SIESTA calculations with PBEsol gave the ionisation energy and band gap of the 10 films with (010) faces set out in the table. The geometries used here come from an earlier relaxation with PBE.

```
crystal           crystal structure             film  ionisation energy (eV)  band gap (eV)
CaF2(010)                      Pnma            7.3 Å                     7.8           6.98
YTaO4(010)                     C2/c            5.5 Å                     6.9           3.98
Ga2S3(010)                       Cc            6.6 Å                     6.0           2.00
SiGeO4(010)                    Cmmm           12.4 Å                     7.9           1.94
SiGeSn(010)                      Cm  4.2 Å, H-capped                     5.0           1.93
Ag2GeS3(010)                 Cmc2_1            3.5 Å                     5.4           1.67
Ca4TeCI2(010)                  C2/m            4.2 Å                     3.0           1.46
Al3InSb2P2(010)                  Cm            8.4 Å                     5.1           1.08
Al2Ga3SbAs4(010)               Imm2            8.3 Å                     4.8           0.84
Al2GaIn2P5(010)                  Cm            6.0 Å                     5.4           0.58
```

Where the ionisation energy is higher, the band gap is mostly larger as well, though not in every case. Al2GaIn2P5(010) goes against this: its ionisation energy is higher than that of Ca4TeCI2(010) (5.4 eV against 3.0 eV), yet its band gap is smaller (0.58 eV against 1.46 eV). Another pair that goes against the trend is SiGeO4(010) and YTaO4(010). The ionisation energy of SiGeO4(010) is higher (7.9 eV vs 6.9 eV), but its band gap of 1.94 eV is smaller than the 3.98 eV of YTaO4(010).